Minimum optical phonon frequency, volume per atom and density of states near the Fermi level of crystals that contain lead

Below are minimum optical phonon frequency, volume per atom and density of states near the Fermi level for 8 crystals that contain lead. The values come from PBE calculations run in SIESTA.

```
crystal           structure  min. optical phonon at Γ (cm⁻¹)  volume per atom (Å³)  DOS within 0.2 eV of the Fermi level (states/eV per atom)
Lu3PbS4               Pm-3m                               20                 21.55                                                      0.429
Li2CdPb             Heusler                               71                 19.94                                                      0.330
TaPb2BiO6            P4/mmm                             -251                 15.89                                                      0.140
CuPbO2               P4/mmm                              -79                 14.18                                                      0.395
GePb2C                P-4m2                               39                 26.84                                                      0.365
MoPbO3     cubic perovskite                               66                 13.10                                                      0.430
Cd7Pb                P4/mmm                               37                 23.16                                                      0.378
GePbSe4                Cmmm                              -80                 29.43                                                      0.921
```

Of all entries, Li2CdPb shows the highest minimum optical phonon frequency (71 cm⁻¹) and TaPb2BiO6 the lowest (-251 cm⁻¹). Sorting by minimum optical phonon frequency does not bring out any clear order in volume per atom. Mean minimum optical phonon frequency: -88 cm⁻¹ for the 3 crystals that contain oxygen, 17 cm⁻¹ for the others.

The table lists imaginary phonon frequencies as negative numbers. Any such value shows that the structure is not stable in this form.